We compute the lattice parameter b, lattice parameter a and density of 6 crystals of space group C222 that contain platinum with PBEsol, using GPAW, and collect the results in the table below.

| crystal | b (Å) | a (Å) | density (g/cm³) |
|---|---|---|---|
| PdPtSn8 | 11.39 | 6.4187 | 8.9 |
| Ga8AgPt | 11.67 | 5.4836 | 8.0 |
| Al4Pt2W3 | 8.35 | 4.7789 | 12.8 |
| Al8CuPtIr2 | 8.45 | 5.2331 | 7.6 |
| TiAl8Pt3 | 8.77 | 5.2733 | 7.1 |
| Hf2CoPt3Si4 | 10.06 | 5.4702 | 12.3 |

A larger lattice parameter a mostly goes with a larger lattice parameter b in this set. Compared with Ga8AgPt, PdPtSn8 has a larger lattice parameter a (6.4187 Å against 5.4836 Å), yet a smaller lattice parameter b (11.39 Å against 11.67 Å), contrary to the trend. The 3 crystals that contain aluminium have a mean lattice parameter a of 5.0951 Å, and the remaining ones a mean lattice parameter a of 5.7908 Å.